# Formation energy and volume per atom for a set of crystals with the half-Heusler structure

The formation energy and volume per atom of 10 crystals with the half-Heusler structure were obtained from rSCAN calculations run in GPAW, and the results are tabulated here.

```
crystal	formation energy (eV/atom)	volume per atom (Å³)
HfRhBi	-0.74	21.70
RbKTe	-1.17	48.89
LiAlSi	-0.27	17.25
NaLiS	-1.32	19.65
LuAuSn	-0.87	24.06
NiRuSi	0.05	13.66
TiPtGe	-0.94	17.50
TaIrGe	-0.69	17.80
HfRhSb	-1.05	20.52
AlCuRu	0.19	14.86
```

In most cases, a higher formation energy went with a smaller volume per atom. LuAuSn and NaLiS went against this. With a formation energy of -0.87 eV/atom, LuAuSn exceeded NaLiS, at -1.32 eV/atom, yet the volume per atom of LuAuSn was 24.06 Å³ and thus larger than the 19.65 Å³ of NaLiS.